### Computed shear modulus, elastic constant C44 and density of selected crystals of space group R3

The table lists the shear modulus, elastic constant C44 and density of 6 crystals of space group R3, calculated with PET-OMat-S in UPET.

| crystal | shear modulus (GPa) | C44 (GPa) | density (g/cm³) |
|---|---|---|---|
| MnCrIr6Si8 | 48.52 | 42.89 | 11.35 |
| Fe4Si3Pb | 57.90 | 52.79 | 8.18 |
| SrMnFeAsO6 | 63.47 | 59.15 | 5.00 |
| Fe4Si3Sn | 87.35 | 87.63 | 7.14 |
| Fe6RuOsC8 | 110.47 | 99.97 | 8.39 |
| Fe4Si3Ge | 122.74 | 118.34 | 6.94 |

Fe4Si3Ge has the highest elastic constant C44 (118.34 GPa) and MnCrIr6Si8 the lowest (42.89 GPa). Ranked by elastic constant C44 and ranked by shear modulus, the crystals stand in the same order in every position. For Fe4Si3Ge 118.34 GPa, Fe4Si3Sn 87.63 GPa, Fe4Si3Pb 52.79 GPa, where only one element changes down its group, the elastic constant C44 becomes smaller at every step. It should be kept in mind that these calculations do not establish whether each crystal can be made, and some are known only on paper.